Listed are 12 crystals that contain gallium with their maximum zone-centre phonon frequency without LO shift and volume per atom, as calculated by PBE in VASP.

\begin{tabular}{lrrr}
\hline
crystal & structure & max. phonon at Γ, no LO shift (cm⁻¹) & volume per atom (Å³) \\
\hline
Al2GaIn2Sb5 & R3m & 306.0 & 32.6 \\
AlGa2Sb3 & Imm2 & 303.3 & 30.1 \\
Ga2BiAs & P-4m2 & 197.3 & 28.4 \\
Ga3InSb2As2 & Cmm2 & 217.7 & 28.3 \\
GaIn2As3 & I-4m2 & 231.3 & 27.6 \\
GaCdS2Cl & P2/m & 361.5 & 24.1 \\
GaW4S8 & F-43m & 442.9 & 18.1 \\
AlGa2AsN4 & Pm & 793.5 & 12.3 \\
AlGaCo2 & P4/mmm & 351.3 & 11.8 \\
YGa2N3 & Immm & 574.1 & 11.6 \\
GaBC & P-6m2 & 694.1 & 11.0 \\
AlGaCu2O4 & P-3m1 & 746.6 & 10.8 \\
\hline
\end{tabular}

Crystals with a higher maximum zone-centre phonon frequency without LO shift tend to have a smaller volume per atom, though not without exceptions. The tendency does not hold for Al2GaIn2Sb5 compared with Ga3InSb2As2. With maximum zone-centre phonon frequency without LO shift values of 306.0 cm⁻¹ and 217.7 cm⁻¹, their volumes per atom are 32.6 Å³ and 28.3 Å³, so the volume per atom of Al2GaIn2Sb5 is larger.